We calculated the elastic constant C44 and transverse speed of sound for 18 crystals of two elements, using optB88-vdW in VASP, and collected the results in the table that follows.

| crystal | C44 (GPa) | transverse speed of sound (km/s) |
|---|---|---|
| MgAu (CsCl type) | 48.0 | 1.735 |
| GeTe (R3m) | 26.2 | 1.994 |
| MgAg (CsCl type) | 48.6 | 2.164 |
| Al2Au (antifluorite) | 48.2 | 2.239 |
| GaSb (zinc blende) | 34.9 | 2.282 |
| ScCd (CsCl type) | 57.1 | 2.360 |
| HfIr3 (Cu3Au type) | 201.7 | 2.758 |
| SiSn (wurtzite) | 29.0 | 2.880 |
| Li2Se (antifluorite) | 28.7 | 3.081 |
| FeCo3 (Cu3Au type) | 127.2 | 3.141 |
| AlNi (R-3m) | 61.4 | 3.176 |
| SnO2 (rutile) | 87.8 | 3.570 |
| SiGe (zinc blende) | 65.8 | 3.833 |
| HfC (rock salt) | 172.2 | 3.842 |
| Al3Co2 (P-3m1) | 74.2 | 3.994 |
| GeO2 (rutile) | 132.8 | 4.513 |
| TiN (rock salt) | 165.0 | 5.952 |
| SiC (wurtzite) | 154.2 | 7.710 |

Looking across the table, a higher transverse speed of sound tends to come with a higher elastic constant C44. The tendency does not hold for every pair. Al3Co2 has the higher transverse speed of sound (3.994 km/s against 2.758 km/s for HfIr3), yet its elastic constant C44 of 74.2 GPa is lower than that of HfIr3, at 201.7 GPa. HfIr3 comes out with the highest elastic constant C44 in the table, 201.7 GPa, while GeTe has the lowest, 26.2 GPa. The transverse speed of sound of SiGe is 3.833 km/s and that of HfC is 3.842 km/s, about the same. Their elastic constants C44, though, come out quite different: 65.8 GPa and 172.2 GPa.